# Calculated values of work function and density of states near the Fermi level for films that contain zirconium

The table below lists 9 films that contain zirconium together with their work function and density of states near the Fermi level, all of which were calculated with PBEsol in CP2K. It should be kept in mind that the geometries come from a prior relaxation with PBE.

\begin{tabular}{lrrrr}
\hline
crystal & crystal structure & film & work function (eV) & DOS within 0.2 eV of the Fermi level (states/eV per atom) \\
\hline
ZrTiSi4(110) & F222 & 6.4 Å & 4.126 & 0.521 \\
ZrVSi(100) & P4/nmm & 11.1 Å & 4.043 & 0.744 \\
ZrGa3(100) & I4/mmm & 3.9 Å & 3.970 & 0.722 \\
ZrHfNiP(010) & P2\_1/m & 3.6 Å & 3.725 & 1.131 \\
Zr2NbMoC4(010) & C2/m & 8.0 Å & 3.626 & 0.388 \\
ZrHfTi2N4(11-20) & R-3m & 4.7 Å & 3.271 & 0.581 \\
Zr2TiC3(001) & Immm & 9.7 Å & 3.130 & 0.241 \\
ZrTiN2(010) & Pmmn & 6.7 Å & 2.710 & 0.384 \\
Zr2HfN3(100) & C2/m & 6.9 Å & 2.506 & 0.318 \\
\hline
\end{tabular}

Of all the crystals in the table, ZrHfNiP(010) has the highest density of states near the Fermi level, at 1.131 states/eV per atom, whereas Zr2TiC3(001) has the lowest density of states near the Fermi level, at 0.241 states/eV per atom. On the whole, the work function and the density of states near the Fermi level rise together: where the work function is larger, the density of states near the Fermi level is mostly higher too, with some exceptions. ZrTiSi4(110) and ZrHfNiP(010) run against this tendency. ZrTiSi4(110) has the larger work function (4.126 eV against 3.725 eV), while its density of states near the Fermi level of 0.521 states/eV per atom is lower than the 1.131 states/eV per atom of ZrHfNiP(010).